Each row holds one of 9 point defects in crystals that contain cobalt. The columns give the distance to the site's neighbours, change in volume per atom, density of states near the Fermi level and maximum atomic spin moment, calculated with LDA in the unnamed code.

```
crystal   crystal structure                                                               defect  mean distance to neighbours (Å)  change in volume (%)  DOS within 0.4 eV of the Fermi level (states/eV per atom)  max. spin moment of an atom (μB)
GdCo3B2              P6/mmm                                                              8.33% C                            1.975                  −0.4                                                       0.52                             6.875
CoO                    R-3m                                           Cu-doped, cell of 28 atoms                            2.106                   0.9                                                       0.88                             2.155
Co2B                 I4/mcm                                           Al-doped, cell of 24 atoms                            2.226                   4.5                                                       1.13                             0.852
MnGaCo2             Heusler                                           Ge-doped, cell of 32 atoms                            2.394                   0.1                                                       0.64                             2.639
Fe3CoB2                Fmm2                    16.7% Mn, +1.6% biaxial strain in the (010) plane                            2.436                   0.4                                                       0.94                             1.625
CoNiCu2                P4mm  Au-doped, −3.6% biaxial strain in the (001) plane, cell of 36 atoms                            2.516                   1.3                                                       0.83                             1.494
FeCo2Pt                C2/m                                                             5.56% Ni                            2.545                   0.0                                                       1.19                             2.406
Co3Pd                  Pmm2                                           Ag-doped, cell of 32 atoms                            2.551                   0.4                                                       0.95                             1.722
Co2Ni2Pd               I4mm                                           Pt-doped, cell of 25 atoms                            2.568                   1.9                                                       1.20                             1.736
```

The largest distance to the site's neighbours in the table belongs to Pt-doped Co2Ni2Pd, at 2.568 Å. The smallest belongs to GdCo3B2 with 8.33% C, at 1.975 Å. Crystals with a larger distance to the site's neighbours mostly have a higher density of states near the Fermi level as well. This is a tendency, and exceptions occur.

Against the trend, the density of states near the Fermi level of Au-doped CoNiCu2 is lower than that of Al-doped Co2B, at 0.83 states/eV per atom against 1.13 states/eV per atom. This holds although the distance to the site's neighbours of Au-doped CoNiCu2 is larger, at 2.516 Å against 2.226 Å. Among the crystals, 3 contain boron. Their mean distance to the site's neighbours is 2.212 Å, against 2.447 Å for the rest.